# Values of change in volume per atom and density of states near the Fermi level for point defects in crystals that contain silicon

This table gives calculated change in volume per atom and density of states near the Fermi level for 6 point defects in crystals that contain silicon. The calculations used PBE and were run in GPAW 26.7.0.

| crystal | crystal structure | defect | change in volume (%) | DOS within 0.4 eV of the Fermi level (states/eV per atom) |
|---|---|---|---|---|
| TiSi | Pnma | 25% Zn, +2.4% biaxial strain in the (100) plane | 1.610 | 0.66 |
| SrHg2Si2 | Imm2 | 25% Al, −1.2% biaxial strain in the (001) plane | 1.363 | 0.31 |
| SnGeSiC | R3m | Ga-doped, cell of 32 atoms | -0.421 | 0.24 |
| PtIrSiGe | Pm | 12.5% Zn, −1.5% biaxial strain in the (001) plane | -0.133 | 0.23 |
| Si2Ge2C | R3m | Sb-doped, cell of 30 atoms | 1.821 | 0.19 |
| MoSi2 | I4/mmm | 11.1% Ta | 0.956 | 0.18 |

Among these crystals, Sb-doped Si2Ge2C shows the largest change in volume per atom (1.821 %), while Ga-doped SnGeSiC shows the smallest (-0.421 %). A trend linking the change in volume per atom to the density of states near the Fermi level cannot be discerned among these values.